**The mean nearest-neighbour distance and density of crystals that contain indium**

The entries of the following table give the mean nearest-neighbour distance and density of 14 crystals that contain indium, as computed with PBE in Quantum ESPRESSO. Unlike the other columns, the mean atomic mass does not come from the calculations. It is fixed by the formula of each crystal.

| crystal | mean atomic mass (u) | mean nearest-neighbour distance (Å) | density (g/cm³) |
|---|---|---|---|
| InAu (P3m1) | 155.89 | 2.8069 | 10.7 |
| In3W (Fm-3m) | 132.07 | 3.0454 | 10.1 |
| In7Ni4Sb (R3m) | 96.69 | 2.6761 | 7.9 |
| Zr2InSe3 (P-3m1) | 89.03 | 2.8361 | 6.0 |
| GaIn3Se6 (R3) | 88.80 | 2.6650 | 5.8 |
| In8As3P5 (Pm) | 81.14 | 2.5946 | 4.9 |
| AlIn (R-3m) | 70.90 | 3.1119 | 5.3 |
| Ba2InReO6 (Fm-3m) | 67.17 | 2.1966 | 7.8 |
| LiMg2In2Ni3 (P-4m2) | 57.66 | 2.6962 | 6.2 |
| InCuO2 (I-42d) | 52.59 | 2.1021 | 6.1 |
| Ca2TaInO6 (P4/mmm) | 47.19 | 2.1368 | 5.7 |
| TiInO3 (R3c) | 42.14 | 2.0319 | 5.9 |
| AlIn2BN4 (Cm) | 40.43 | 1.8127 | 5.7 |
| Y2Sc4AlInN8 (P-1) | 38.22 | 2.2311 | 5.2 |

On the whole, the mean nearest-neighbour distance follows the mean atomic mass, with crystals of higher mean atomic mass mostly showing a larger mean nearest-neighbour distance. The trend does not hold for every pair. For In7Ni4Sb the mean atomic mass is 96.69 u, higher than the 70.90 u of AlIn, but the mean nearest-neighbour distance of In7Ni4Sb is 2.6761 Å, which is smaller than the 3.1119 Å found for AlIn. In8As3P5 and LiMg2In2Ni3 also go against the tendency. Although the mean atomic mass of In8As3P5 is higher (81.14 u compared with 57.66 u for LiMg2In2Ni3), its mean nearest-neighbour distance of 2.5946 Å is smaller than the 2.6962 Å found for LiMg2In2Ni3. Of the crystals listed, AlIn has the largest mean nearest-neighbour distance (3.1119 Å), while the smallest mean nearest-neighbour distance belongs to AlIn2BN4 (1.8127 Å).

Compared with measurement, PBE generally overestimates volumes slightly, which leads to slightly low densities.